Below are the net spin moments per atom for 6 crystals that contain silver, calculated with vdW-DF as implemented in SIESTA 5.4.2. The geometries used here come from an earlier relaxation with PBEsol. The mean atomic mass given in the table is derived from the formula alone.

```
crystal,structure,net moment per atom (μB),mean atomic mass (u)
Co2Cu2Ag,R-3m,0.626,71
NiAgO2,P6_3/mmc,0.233,50
Ti2ZnAg,P4/mmm,0.246,67
Co4NiAg2Pt,P4/mmm,0.952,88
MnAgO2,P6_3/mmc,0.986,49
Ag6Mo,Fm-3m,0.575,106
```

The net spin moment per atom spans from 0.233 μB for NiAgO2 up to 0.986 μB for MnAgO2. There is no obvious connection between the net spin moment per atom and the mean atomic mass across these crystals.